The table lists the density and volume per atom of 13 crystals of two elements, calculated with vdW-DF2 in VASP. Mean atomic masses were taken from the chemical formulas, not from the calculations.

| crystal | mean atomic mass (u) | density (g/cm³) | volume per atom (Å³) |
|---|---|---|---|
| MgO2 (Pa-3) | 18.8 | 3.1 | 10.0 |
| ScS (rock salt) | 38.5 | 3.4 | 19.1 |
| BN (zinc blende) | 12.4 | 3.4 | 6.1 |
| GaP (zinc blende) | 50.3 | 3.8 | 22.3 |
| BaS (rock salt) | 84.7 | 4.0 | 35.3 |
| TiC (WC type) | 29.9 | 4.4 | 11.4 |
| SrCd (CsCl type) | 100.0 | 4.6 | 36.0 |
| TaF3 (ReO3 type) | 59.5 | 5.4 | 18.4 |
| CdO (rock salt) | 64.2 | 7.3 | 14.5 |
| AlRu (CsCl type) | 64.0 | 7.4 | 14.3 |
| HfO2 (rutile) | 70.2 | 8.8 | 13.2 |
| NbRh (P4/mmm) | 97.9 | 9.6 | 17.0 |
| HfC (rock salt) | 95.3 | 12.0 | 13.2 |

Crystals with a higher mean atomic mass mostly had a higher density as well. Against this, SrCd had a higher mean atomic mass than HfO2 (100.0 u and 70.2 u), while its density was lower (4.6 g/cm³ and 8.8 g/cm³).

SrCd was less dense than HfO2 even though its atoms were heavier. The reason was that they took up more room, with a volume per atom of 36.0 Å³ against 13.2 Å³. Density is the mean atomic mass divided by the volume per atom, so the extra room more than offset the heavier atoms. HfC had the highest density, at 12.0 g/cm³, and MgO2 the lowest, at 3.1 g/cm³.